Density and minimum direct gap of crystals of space group P2_1/c

For 17 crystals of space group P2_1/c we calculated the density and minimum direct gap with PBEsol, using GPAW 26.7.0. The results are collected in the table below.

```json
[
  {"crystal": "TaIrO4", "density (g/cm³)": 10.763, "minimum direct gap (eV)": 0.3},
  {"crystal": "CoNiF4", "density (g/cm³)": 4.804, "minimum direct gap (eV)": 0.4},
  {"crystal": "RhAs2", "density (g/cm³)": 8.108, "minimum direct gap (eV)": 0.5},
  {"crystal": "LuScAl2Se6", "density (g/cm³)": 5.481, "minimum direct gap (eV)": 0.5},
  {"crystal": "LuScAl2S6", "density (g/cm³)": 3.960, "minimum direct gap (eV)": 1.0},
  {"crystal": "CsInTe3", "density (g/cm³)": 5.200, "minimum direct gap (eV)": 1.1},
  {"crystal": "TiGeO4", "density (g/cm³)": 5.129, "minimum direct gap (eV)": 1.5},
  {"crystal": "BiSbO4", "density (g/cm³)": 7.448, "minimum direct gap (eV)": 1.5},
  {"crystal": "CsGaSe3", "density (g/cm³)": 4.639, "minimum direct gap (eV)": 1.7},
  {"crystal": "CsBSe3", "density (g/cm³)": 4.502, "minimum direct gap (eV)": 1.7},
  {"crystal": "Sn2Sb2O7", "density (g/cm³)": 4.770, "minimum direct gap (eV)": 1.9},
  {"crystal": "HfSnO4", "density (g/cm³)": 8.087, "minimum direct gap (eV)": 2.6},
  {"crystal": "PbTe2O5", "density (g/cm³)": 6.424, "minimum direct gap (eV)": 2.6},
  {"crystal": "HfSiO4", "density (g/cm³)": 7.451, "minimum direct gap (eV)": 3.0},
  {"crystal": "LuScAl2O6", "density (g/cm³)": 5.652, "minimum direct gap (eV)": 3.0},
  {"crystal": "BiAsO4", "density (g/cm³)": 7.157, "minimum direct gap (eV)": 3.4},
  {"crystal": "PbS2O5", "density (g/cm³)": 4.927, "minimum direct gap (eV)": 3.6}
]
```

- Of the crystals considered, PbS2O5 has the largest minimum direct gap, at 3.6 eV, whereas TaIrO4, at 0.3 eV, has the smallest.
- The data show no consistent trend linking the density to the minimum direct gap.
- The mean minimum direct gap is 2.3 eV for the 10 crystals that contain oxygen and 1.0 eV for those that do not.
- The series LuScAl2O6 3.0 eV, LuScAl2S6 1.0 eV, LuScAl2Se6 0.5 eV differs only in one element, taken successively down a group, and the minimum direct gap falls monotonically along it.